Crystals of four elements: mean nearest-neighbour distance, longitudinal speed of sound and Debye temperature

For 14 crystals of four elements we have calculated the mean nearest-neighbour distance, longitudinal speed of sound and Debye temperature with MACE-MPA-0, using MACE, and the results are collected in the following table.

```
crystal	structure	mean nearest-neighbour distance (Å)	longitudinal speed of sound (km/s)	elastic Debye temperature (K)
YAlGaN3	Cm	1.9789	7.0	518.1
HfTi2NbO8	C2/m	2.0159	7.1	547.9
Zr2TiSnO8	C222	2.0301	6.5	396.7
RbLaAu4O8	I-4	2.1227	3.9	260.4
AlGa2As2N	P3m1	2.2139	5.1	327.5
Sr2NbSnO6	P4/mmm	2.2169	6.3	487.0
Cu4SiGeS6	P1	2.2185	5.2	339.0
ZrHfV2S8	P1	2.4415	5.2	323.4
NiPdSiGe	Pmm2	2.4558	4.7	312.5
Mg2Zn2CdSe5	Imm2	2.5578	4.1	234.8
MgCdSeS	P3m1	2.5698	4.2	224.7
V2Mo2Si5Ge3	Amm2	2.5876	7.6	626.7
Ni5Cu4Pd3Sn4	Pmmm	2.6892	4.6	317.2
Cd3Hg2Te3Se2	R3m	2.7754	2.9	148.6
```

Crystals with a higher Debye temperature tend to have a higher longitudinal speed of sound as well, though the rule is not without exceptions. The tendency does not hold for RbLaAu4O8 and MgCdSeS. Here the crystal with the higher Debye temperature, RbLaAu4O8 (260.4 K against 224.7 K), has the lower longitudinal speed of sound: 3.9 km/s against 4.2 km/s.